### Minimum direct gaps for a set of crystals of space group Pmc2_1

For this exercise I calculated the minimum direct gaps of 18 crystals of space group Pmc2_1 with HSE06@PBE, running GPAW, and collected the results in the table below. The crystal structures come from an earlier relaxation with PBE. Only the mean atomic mass is not a calculated result here. The formula determines it.

\begin{tabular}{lrr}
\hline
crystal & minimum direct gap (eV) & mean atomic mass (u) \\
\hline
GaAlSb2 & 0.952 & 85.06 \\
SiGe & 1.249 & 50.36 \\
BiSbSe3 & 1.330 & 113.53 \\
ZnCdTe2 & 1.525 & 108.25 \\
AgBiO2 & 1.686 & 87.21 \\
BiSbS3 & 1.937 & 85.38 \\
InAlN2 & 2.336 & 42.45 \\
CdZnS2 & 2.443 & 60.48 \\
MgZnSn2O6 & 3.001 & 42.31 \\
Ga3AlN4 & 3.471 & 36.52 \\
TaSbO5 & 3.717 & 54.67 \\
MgZnO2 & 3.736 & 30.42 \\
MgZnGe2O6 & 3.844 & 33.09 \\
LiHS & 4.593 & 13.34 \\
TaGaO4 & 4.732 & 52.44 \\
LuNbO4 & 5.279 & 55.31 \\
LiHO & 6.331 & 7.98 \\
CaF2 & 8.972 & 26.02 \\
\hline
\end{tabular}

The largest minimum direct gap in the table belongs to CaF2 (8.972 eV), the smallest to GaAlSb2 (0.952 eV). Crystals with a higher mean atomic mass mostly have a smaller minimum direct gap. Among the exceptions I count LuNbO4 and Ga3AlN4. Here the crystal with the higher mean atomic mass, LuNbO4 (55.31 u against 36.52 u), has the larger minimum direct gap (5.279 eV against 3.471 eV). BiSbS3 and SiGe do not follow the tendency either: BiSbS3 has the higher mean atomic mass (85.38 u against 50.36 u), yet its minimum direct gap is larger (1.937 eV against 1.249 eV). A mean minimum direct gap of 1.651 eV holds for the 3 crystals that contain bismuth, and one of 3.745 eV for all others.